## Net spin moment per atom and density of states near the Fermi level for a set of crystals of two elements

Listed are 9 crystals of two elements together with their net spin moment per atom and density of states near the Fermi level. The values were calculated in VASP with revTPSS. The mean atomic mass is included for reference. It is derived from the composition, not calculated.

| crystal | mean atomic mass (u) | net moment per atom (μB) | DOS within 0.2 eV of the Fermi level (states/eV per atom) |
|---|---|---|---|
| TbO (rock salt) | 87.46 | 2.9 | 1.607 |
| NdO (zinc blende) | 80.12 | 2.0 | 0.530 |
| CrSb (NiAs type) | 86.88 | 1.4 | 0.527 |
| FeB (I4_1/amd) | 33.33 | 0.7 | 0.594 |
| NiRh (R-3m) | 80.80 | 0.6 | 1.480 |
| Ni3Pt (P2/m) | 92.79 | 0.5 | 1.231 |
| VPb2 (P6_222) | 155.11 | 0.5 | 0.684 |
| VSn2 (P6_222) | 96.12 | 0.3 | 0.543 |
| TiMo (P4/mmm) | 71.91 | 0.1 | 1.239 |

With 1.607 states/eV per atom, TbO shows the highest density of states near the Fermi level of the set, while CrSb, with 0.527 states/eV per atom, shows the lowest. No consistent relation between the net spin moment per atom and the density of states near the Fermi level can be seen in these data.